# Sheets that contain selenium, calculated layer spacing, electron affinity and ionisation energy

VASP calculations with rev-vdW-DF2 provided the layer spacing, electron affinity and ionisation energy of the 12 sheets that contain selenium in the table.

\begin{tabular}{lrrrr}
\hline
crystal & form & layer spacing (Å) & electron affinity (eV) & ionisation energy (eV) \\
\hline
ZrSeS & 2 layers & 6.00 & 5.44 & 5.994 \\
PbSe & 4 layers & 5.99 & 3.74 & 4.626 \\
InSe & 3 layers & 8.35 & 5.04 & 5.668 \\
MoSe2 & turned 180°, Se over Mo & 6.52 & 4.20 & 5.356 \\
ZrTi2Sn2Se10 & 2 layers & 6.12 & 5.68 & 5.701 \\
WSe2 & 2 layers & 6.55 & 3.91 & 5.250 \\
PtSe2 & 2 layers & 5.14 & 4.85 & 5.142 \\
Pt2Se3S & 2 layers & 5.14 & 4.91 & 5.251 \\
ZrSe3 & 2 layers & 9.39 & 5.28 & 5.404 \\
ZrHf2Se6 & 2 layers & 6.17 & 5.29 & 5.677 \\
W2SeS3 & 4 layers & 6.26 & 4.03 & 5.034 \\
PtSeS & 3 layers & 5.00 & 5.03 & 5.362 \\
\hline
\end{tabular}

No clear relation between the layer spacing and the ionisation energy is apparent in the table. The layer spacing of ZrSeS (6.00 Å) is close to that of PbSe (5.99 Å). Their ionisation energy, however, differs clearly, at 5.994 eV and 4.626 eV.